Results for crystals that contain potassium: longitudinal speed of sound, density and transverse speed of sound

The table lists longitudinal speed of sound, density and transverse speed of sound for 11 crystals that contain potassium. I calculated every value with PET-OMat-S, running UPET 0.3.1.

```
crystal	longitudinal speed of sound (km/s)	density (g/cm³)	transverse speed of sound (km/s)
K2PbP3 (R-3m)	3.9	4.277	2.2
KPbBi (Imma)	2.1	6.816	0.8
K2Pb3Bi (R-3m)	2.3	6.815	1.1
KMnP2S7 (C2)	3.2	2.309	1.8
K2CoAgF6 (Fm-3m)	4.2	3.877	1.9
K5NaMnCl8 (Immm)	3.8	1.955	2.1
KHf2FeO6 (Pmmm)	5.9	6.265	3.0
KMgP (P4/nmm)	5.2	2.057	3.1
K4Sb3 (Cmcm)	2.9	2.994	1.7
KMnAs (P4/nmm)	2.5	3.904	1.8
K2PtF4 (Fmmm)	3.3	4.407	1.3
```

KHf2FeO6 has the highest longitudinal speed of sound in the table, at 5.9 km/s, and KPbBi the lowest, at 2.1 km/s. On the whole, the transverse speed of sound rises with the longitudinal speed of sound in this table.

K2PtF4 doesn't follow this. Its longitudinal speed of sound is higher than that of KMnAs (3.3 km/s against 2.5 km/s), yet its transverse speed of sound, 1.3 km/s, is lower than the 1.8 km/s of KMnAs. Averaged over the 3 crystals that contain lead, the longitudinal speed of sound comes to 2.8 km/s. For the rest it is 3.9 km/s.